# Calculated minimum direct gap, effective electron mass, effective hole mass and volume per atom of crystals of four elements

The table lists the minimum direct gap, effective electron mass, effective hole mass and volume per atom of 10 crystals of four elements, calculated with r2SCAN in VASP 6.6.1.

```
crystal             minimum direct gap (eV)  electron mass (mₑ)  hole mass (mₑ)  volume per atom (Å³)
HfSi2CO8 (P3)                         5.425                0.66            2.52                 14.93
La2ScAlO6 (C2/m)                      4.578                0.90            1.46                 12.08
LaSc2AlO6 (P-3m1)                     3.621                0.86            1.28                 13.14
TiPbBi2O6 (Pmm2)                      1.993                0.58            1.13                 17.09
Ca8MgCdSe10 (P3m1)                    1.654                0.46            0.42                 30.87
ScCdS2Cl (P2/m)                       1.647                0.34            0.55                 23.33
MgZn2Hg2S5 (Imm2)                     1.447                0.17            0.38                 22.54
ZnCdHgTe3 (Imm2)                      0.639                0.06            0.13                 33.01
Zn2Sn2As3P (C2)                       0.532                0.04            0.11                 24.58
AlGaIn8As10 (Cm)                      0.315                0.02            0.06                 27.25
```

- Of all entries, HfSi2CO8 has the largest minimum direct gap (5.425 eV) and AlGaIn8As10 the smallest (0.315 eV).
- Effective hole mass and minimum direct gap tend to rise together, with a larger effective hole mass mostly paired with a larger minimum direct gap.
- Exceptions exist. For ScCdS2Cl, the effective hole mass is 0.55 mₑ and the minimum direct gap 1.647 eV, for Ca8MgCdSe10 they are 0.42 mₑ and 1.654 eV, so the effective hole mass of ScCdS2Cl is larger while its minimum direct gap is smaller.
- Averaged over the 4 crystals that contain oxygen, the minimum direct gap is 3.904 eV, against 1.039 eV for the others.